Calculations with PET-OMAD-S, carried out in UPET 0.3.1, provide the surface energy and mean nearest-neighbour distance of the 17 films that contain indium listed below.

| crystal | crystal structure | film | surface energy (J/m²) | mean nearest-neighbour distance (Å) |
|---|---|---|---|---|
| In4Te3(10-11) | R-3m | 11.1 Å | 0.35 | 2.9658 |
| In2Ge(110) | antifluorite | 7.2 Å | 0.39 | 2.9037 |
| GaInS3(11-20) | R3c | 9.5 Å | 0.41 | 2.3230 |
| NaIn(001) | Fd-3m | 3.7 Å | 0.42 | 3.0833 |
| GaIn2Sb3(010) | Imm2 | 13.5 Å | 0.44 | 2.7165 |
| KGa2In2(100) | I4/mmm | 6.9 Å | 0.51 | 2.8544 |
| In2AsP(110) | I-42d | 4.2 Å | 0.53 | 2.5289 |
| In3As2P(010) | Imm2 | 12.7 Å | 0.53 | 2.5692 |
| Ga3In2As4P(11-20) | R3m | 8.2 Å | 0.59 | 2.4487 |
| Ga3In2P5(100) | Imm2 | 4.0 Å | 0.65 | 2.3363 |
| GaInP2(100) | Pmn2_1 | 6.0 Å | 0.70 | 2.3767 |
| MgHfIn2O6(11-20) | P-3m1 | 7.0 Å | 0.86 | 2.0307 |
| InCuAg2(11-20) | P3m1 | 4.5 Å | 0.92 | 2.6077 |
| YSc2InN4(100) | I4/mmm | 4.6 Å | 0.95 | 2.1761 |
| In2Ge2O7(110) | C2/m | 5.3 Å | 1.00 | 1.8250 |
| ScInN2(001) | I4_1/amd | 4.5 Å | 1.07 | 2.1882 |
| InAlN2(11-20) | R3m | 9.9 Å | 1.49 | 1.9207 |

The data indicate that mean nearest-neighbour distance and surface energy tend to move in opposite directions. A larger mean nearest-neighbour distance is mostly accompanied by a lower surface energy. The tendency is not followed by InCuAg2(11-20) and GaInS3(11-20). Here InCuAg2(11-20) has the larger mean nearest-neighbour distance, 2.6077 Å compared with 2.3230 Å, while its surface energy of 0.92 J/m² is higher than the value of 0.41 J/m² for GaInS3(11-20). At 1.49 J/m², the surface energy of InAlN2(11-20) is the highest in this set. That of In4Te3(10-11), at 0.35 J/m², is the lowest. For the 3 crystals in the table that contain nitrogen, the mean surface energy amounts to 1.17 J/m². The remaining crystals average 0.59 J/m².